Minimum direct gaps across crystals that contain silicon

The table lists the minimum direct gaps of 12 crystals that contain silicon, which we calculate with HSE06@PBE in GPAW 26.7.0. The calculations start from structures relaxed with r2SCAN. The mean atomic mass follows from the formula alone and is not a result of the calculations.

| crystal | mean atomic mass (u) | minimum direct gap (eV) |
|---|---|---|
| SiSn (P3m1) | 73.40 | 0.6 |
| Si3Ge5 (P3m1) | 55.93 | 1.0 |
| SrCaSi (Pnma) | 51.93 | 0.9 |
| Si7Ge4Sn (Cm) | 50.49 | 1.0 |
| Si5Ge2PbC4 (R3) | 45.08 | 0.9 |
| Y12SiO20 (I23) | 42.88 | 4.8 |
| HfSi2N4 (P2_1/m) | 41.53 | 3.7 |
| Si7Ge3 (Imm2) | 41.45 | 1.5 |
| Zr2Si3C5 (P3m1) | 32.68 | 1.7 |
| ZrSiO4 (P4/nbm) | 30.55 | 5.6 |
| K3SiF7 (P4/mbm) | 25.31 | 8.6 |
| K3SiH7 (P4/mbm) | 13.86 | 4.1 |

A larger minimum direct gap largely goes together with a lower mean atomic mass, though not for every pair of crystals. Compared with Zr2Si3C5, Y12SiO20 has a larger minimum direct gap (4.8 eV against 1.7 eV) but a higher mean atomic mass (42.88 u against 32.68 u), contrary to the trend. The largest minimum direct gap belongs to K3SiF7, with 8.6 eV. At the other end, the minimum direct gap of SiSn is smallest, with 0.6 eV. Crystals that contain germanium, 4 in number, reach a mean minimum direct gap of 1.1 eV, while the others reach 3.8 eV.